Each row gives one of 9 crystals that contain copper, with the density of states near the Fermi level, net spin moment per atom, degree of spin polarisation near the Fermi level and formation energy calculated with rev-vdW-DF2 in VASP 6.6.1.

| crystal | DOS within 0.2 eV of the Fermi level (states/eV per atom) | net moment per atom (μB) | degree of spin polarisation (%) | formation energy (eV/atom) |
|---|---|---|---|---|
| FeCuO4 (Amm2) | 0.7 | 0.1 | 20.6 | -0.695 |
| ZnCu2SnO5 (P3m1) | 0.6 | 0.1 | 29.6 | -1.053 |
| CuSnO2 (Imma) | 0.5 | 0.1 | 12.6 | -0.951 |
| Li2MgCuF6 (P4/mmm) | 0.2 | 0.1 | 60.8 | -2.593 |
| CuGeO3 (Pmma) | 0.2 | 0.2 | 42.3 | -1.297 |
| VCuP2S6 (C2) | 0.5 | 0.2 | 98.5 | -0.476 |
| Cu2Br2O (Pmmm) | 1.1 | 0.2 | 43.8 | -0.360 |
| FeCuTeO (P4/nmm) | 0.9 | 0.9 | 59.5 | -0.416 |
| Co3Ni2Cu (P-3m1) | 1.1 | 1.0 | 69.0 | 0.015 |

The formation energy and the density of states near the Fermi level mostly rise together across the table. Compared with ZnCu2SnO5, VCuP2S6 has the higher formation energy (-0.476 eV/atom against -1.053 eV/atom) and still the lower density of states near the Fermi level (0.5 states/eV per atom against 0.6 states/eV per atom).